Computed density of states near the Fermi level, density and mean nearest-neighbour distance of crystals that contain strontium

This table collects calculated density of states near the Fermi level, density and mean nearest-neighbour distance for 9 crystals that contain strontium. The method throughout is PBE, and the program is VASP 6.6.1. The mean atomic mass is given from the formula of each crystal. No calculation of the structure enters it.

| crystal | DOS within 0.2 eV of the Fermi level (states/eV per atom) | density (g/cm³) | mean atomic mass (u) | mean nearest-neighbour distance (Å) |
|---|---|---|---|---|
| Sr2SmIn (Heusler) | 3.43 | 4.8 | 110 | 3.67 |
| BaSrBi2Sb2 (Cm) | 0.51 | 6.5 | 148 | 3.27 |
| SrIn2Pt (Cmcm) | 0.44 | 8.4 | 128 | 2.90 |
| Sr2LiCBr (P4/mmm) | 0.23 | 3.6 | 55 | 2.63 |
| SrTiRu2Si2 (P4mm) | 0.68 | 5.4 | 66 | 2.59 |
| SrCo2Ge2 (I4/mmm) | 0.49 | 6.5 | 70 | 2.52 |
| Sr2OsS2O2 (Imm2) | 0.37 | 5.9 | 66 | 2.31 |
| Sr2NbFeO6 (P4/mmm) | 0.27 | 5.5 | 42 | 2.12 |
| SrHfTi2O6 (P4/mmm) | 0.48 | 6.5 | 46 | 2.08 |

As a rule, crystals with a higher mean atomic mass also have a larger mean nearest-neighbour distance, though the tendency is not strict. One exception is SrCo2Ge2. Its mean atomic mass is higher than that of Sr2LiCBr (70 u against 55 u), yet its mean nearest-neighbour distance is smaller (2.52 Å against 2.63 Å). The largest mean nearest-neighbour distance in the table belongs to Sr2SmIn (3.67 Å). The smallest mean nearest-neighbour distance belongs to SrHfTi2O6 (2.08 Å).